Crystals that contain chromium: calculated maximum atomic spin moment and formation energy

The table lists maximum atomic spin moment and formation energy for 7 crystals that contain chromium, all calculated at the PBE+U level with VASP 6.6.1.

```
crystal	structure	max. spin moment of an atom (μB)	formation energy (eV/atom)
SrCa3CrO6	C2/c	2.06	-2.922
Cr2OF5	C2	2.76	-2.730
MgTi2CrO6	P1	3.65	-3.119
Ba2CrMoO6	I4/mmm	2.86	-2.704
Mg2Zr2Cr2O9	P-3c1	2.92	-3.126
Li6Ti2CrF18	P-3m1	2.00	-3.332
CrTlOF3	P2_1	2.37	-2.344
```

Within this set, the formation energy cannot be read off from the maximum atomic spin moment. At -2.344 eV/atom, the formation energy of CrTlOF3 is the highest in the set, while Li6Ti2CrF18 sits at the bottom with -3.332 eV/atom.